## Mean nearest-neighbour distance and density of crystals that contain carbon

We start from a table of 16 crystals that contain carbon. The columns give the mean nearest-neighbour distance and density, which were obtained from SevenNet-0 calculations run in SevenNet. Unlike the other columns, the mean atomic mass was not calculated with the method above but worked out from the formula.

| crystal | structure | mean nearest-neighbour distance (Å) | mean atomic mass (u) | density (g/cm³) |
|---|---|---|---|---|
| TiC2O6 | C222 | 1.4298 | 19 | 2.7 |
| NaCNO | R3m | 1.5249 | 16 | 1.8 |
| ZrCoBC | P4/nmm | 1.8520 | 43 | 6.6 |
| RbSrCO3F | P-6m2 | 1.8646 | 36 | 3.5 |
| NbSi5C6 | P3m1 | 1.9074 | 25 | 3.8 |
| Si2SnC3 | P3m1 | 1.9481 | 35 | 4.7 |
| FeCo2SnC | P4/mmm | 2.0833 | 61 | 8.8 |
| K2PtC2 | P-3m1 | 2.1237 | 59 | 4.0 |
| ZrHfW2C4 | C2/m | 2.2199 | 86 | 12.4 |
| ZrTiCN | R3m | 2.2202 | 41 | 6.0 |
| TaSi2Ge2C | P3m1 | 2.2241 | 66 | 7.0 |
| Mg2Ag2CO | R3m | 2.2568 | 49 | 5.1 |
| Hf2CN | Pmmn | 2.2815 | 96 | 13.1 |
| Zr4CN3 | R-3m | 2.3071 | 52 | 7.0 |
| Nb2SiC | R-3m | 2.3394 | 56 | 6.5 |
| Zr4As4C | I4/mmm | 2.5187 | 75 | 4.6 |

If we sort by mean nearest-neighbour distance, Zr4As4C comes out on top with 2.5187 Å and TiC2O6 ends up last with 1.4298 Å. As a rule, mean atomic mass and mean nearest-neighbour distance move together in this table. A higher mean atomic mass tends to come with a larger mean nearest-neighbour distance, though not in every case. Compare ZrHfW2C4 and Zr4CN3. ZrHfW2C4 has the higher mean atomic mass, 86 u against 52 u. But its mean nearest-neighbour distance, 2.2199 Å, is smaller than the 2.3071 Å of Zr4CN3.